**Calculated minimum optical phonon frequency and shear modulus of crystals that contain indium**

Using UPET 0.3.1 and PET-MAD-S 1.6+D3(BJ), we obtained the minimum optical phonon frequency and shear modulus of 10 crystals that contain indium, listed in the table that follows.

| crystal | min. optical phonon at Γ (cm⁻¹) | shear modulus (GPa) |
|---|---|---|
| In8Te3Se3S2 (Pm) | 16.9 | 14 |
| In4Se3S (Cm) | 37.4 | 16 |
| GaIn2Se3 (P1) | 42.1 | 17 |
| ScInN2 (Pna2_1) | 99.1 | 46 |
| Y3Sc2InN6 (Pm) | 102.5 | 115 |
| Y3In5N8 (Cmm2) | 113.0 | 97 |
| Sc2In2N3F3 (C2) | 113.2 | 52 |
| YScInN3 (I4mm) | 122.8 | 117 |
| Ga3In2N5 (C2) | 140.1 | 83 |
| ScInO3 (R32) | 170.4 | 77 |

The minimum optical phonon frequency and the shear modulus largely go together in this set: a higher minimum optical phonon frequency usually comes with a higher shear modulus. Compare ScInO3 and Y3Sc2InN6. ScInO3 has the higher minimum optical phonon frequency, 170.4 cm⁻¹ against 102.5 cm⁻¹, yet the shear modulus of ScInO3, at 77 GPa, is lower than the 115 GPa of Y3Sc2InN6.

For Y3In5N8 and Sc2In2N3F3 the minimum optical phonon frequency is nearly the same, 113.0 cm⁻¹ and 113.2 cm⁻¹, whereas the shear modulus differs clearly: 97 GPa for Y3In5N8 and 52 GPa for Sc2In2N3F3. The minimum optical phonon frequency is highest for ScInO3 (170.4 cm⁻¹) and lowest for In8Te3Se3S2 (16.9 cm⁻¹).

Not all of these crystals are necessarily accessible in practice, since calculations of this kind cannot show whether they can be made, and some exist only on paper.